For 10 crystals that contain tellurium, the table gives the bulk modulus, formation energy and Young's modulus obtained from PET-MAD-S 1.6 calculations in UPET 0.3.1. Unlike the other columns, the mean atomic mass comes from the formula rather than from the calculations.

\begin{tabular}{lrrrrr}
\hline
crystal & structure & bulk modulus (GPa) & mean atomic mass (u) & formation energy (eV/atom) & Young's modulus (GPa) \\
\hline
MgCdHgTe3 & P3m1 & 37.21 & 120 & -0.627 & 26.67 \\
NaAsTeSe & R3m & 36.60 & 76 & -0.499 & 36.05 \\
ZnCd3Te3Se & R3m & 41.48 & 108 & -0.619 & 37.58 \\
ZnCd3Te2Se2 & Cmm2 & 44.34 & 102 & -0.666 & 45.10 \\
Zn5Cd2Te7 & R3m & 43.76 & 103 & -0.572 & 52.32 \\
Mg2Zn2TeSeS2 & P1 & 54.53 & 56 & -1.136 & 56.99 \\
Cd6Te2Se3S & C2/m & 54.06 & 100 & -0.568 & 67.73 \\
Ga6SbPTe4 & C2/m & 54.99 & 90 & -0.150 & 76.37 \\
ZnGeTe2 & R-3m & 52.63 & 98 & -0.138 & 78.31 \\
Zr3Te2S & R32 & 103.62 & 93 & -1.234 & 163.11 \\
\hline
\end{tabular}

In this table, the bulk modulus and the formation energy show no clear relation. At -0.138 eV/atom, the formation energy of ZnGeTe2 is the highest in the set. That of Zr3Te2S, -1.234 eV/atom, is the lowest.